I've put the volume per atom and lattice parameter b of 10 crystals of space group Pm that contain tellurium into the table below. The figures come from optB88-vdW calculations run in CP2K.

```
crystal	volume per atom (Å³)	b (Å)
Re2W2TeSe7	22.0	3.32
W2Mo2TeSe7	22.3	3.39
PdPtTe2S2	22.3	3.85
Nb2W2TeSe7	23.0	3.46
W4Te5Se3	25.4	3.50
TaPtTe2Se2	25.8	3.73
WMo3Te7S	26.3	3.53
NbW3Te6Se2	26.5	3.51
GeSnTeSe	30.6	4.22
Cd3HgTe4	37.0	4.71
```

Of all the crystals here, Cd3HgTe4 has the largest lattice parameter b (4.71 Å) and Re2W2TeSe7 the smallest (3.32 Å). In most cases a larger volume per atom goes with a larger lattice parameter b, although there are exceptions. The trend breaks down for NbW3Te6Se2 and PdPtTe2S2. Although NbW3Te6Se2 has the larger volume per atom of the two (26.5 Å³ and 22.3 Å³), its lattice parameter b is smaller than that of PdPtTe2S2 (3.51 Å and 3.85 Å). The 6 crystals that contain tungsten have a mean lattice parameter b of 3.45 Å, compared with 4.13 Å for the rest.